Density of states near the Fermi level, volume per atom and density computed for a set of crystals of space group R-3m that contain phosphorus

Below are the calculated density of states near the Fermi level, volume per atom and density of 9 crystals of space group R-3m that contain phosphorus. The calculations used PBEsol as implemented in Quantum ESPRESSO 7.5.

| crystal | DOS within 0.2 eV of the Fermi level (states/eV per atom) | volume per atom (Å³) | density (g/cm³) |
|---|---|---|---|
| In2SbP | 0.47 | 23.75 | 6.68 |
| Al4AsP3 | 0.30 | 16.50 | 3.47 |
| TaAgP2 | 0.35 | 16.49 | 8.83 |
| Hf5P4C | 0.35 | 16.32 | 10.47 |
| In2PN | 0.29 | 16.30 | 7.00 |
| Mn2PCl | 0.61 | 15.57 | 4.70 |
| InBP2 | 0.36 | 15.27 | 5.10 |
| Rh4AsP | 0.33 | 14.49 | 9.88 |
| Co2PF | 0.68 | 10.06 | 6.93 |

The density and the density of states near the Fermi level vary largely independently of one another across the table. Of all the entries, Hf5P4C reaches the highest density and Al4AsP3 the lowest, with 10.47 g/cm³ and 3.47 g/cm³ respectively. Although the density of In2PN (7.00 g/cm³) is close to that of Co2PF (6.93 g/cm³), the two differ noticeably in density of states near the Fermi level, with 0.29 states/eV per atom against 0.68 states/eV per atom.